For 6 point defects in crystals that contain boron, the gap between filled and empty levels and maximum atomic spin moment were calculated with r2SCAN in GPAW 26.7.0, and the results are collected in the following table. Relaxation of the crystal structures had been carried out with PBE before the present calculations were made.

| crystal | crystal structure | defect | gap between filled and empty levels (eV) | max. spin moment of an atom (μB) |
|---|---|---|---|---|
| BN | I-4m2 | N vacancy, −2% biaxial strain in the (001) plane, cell of 31 atoms | 0.8 | 0.052 |
| B6P | R-3m | P vacancy, cell of 27 atoms | 0.4 | 0.271 |
| Ga3BAs4 | P-43m | H interstitial, cell of 33 atoms | 0.2 | 0.260 |
| BP | – | Ge-doped, sheet, cell of 32 atoms | 0.1 | 0.071 |
| GaBP2 | R3m | Cu interstitial, +1% biaxial strain in the (0001) plane, cell of 29 atoms | 0.0 | 0.054 |
| KBe2BO3F2 | R32 | K vacancy, cell of 35 atoms | 0.0 | 0.090 |

For these crystals, knowledge of the gap between filled and empty levels gives no clear indication of the maximum atomic spin moment.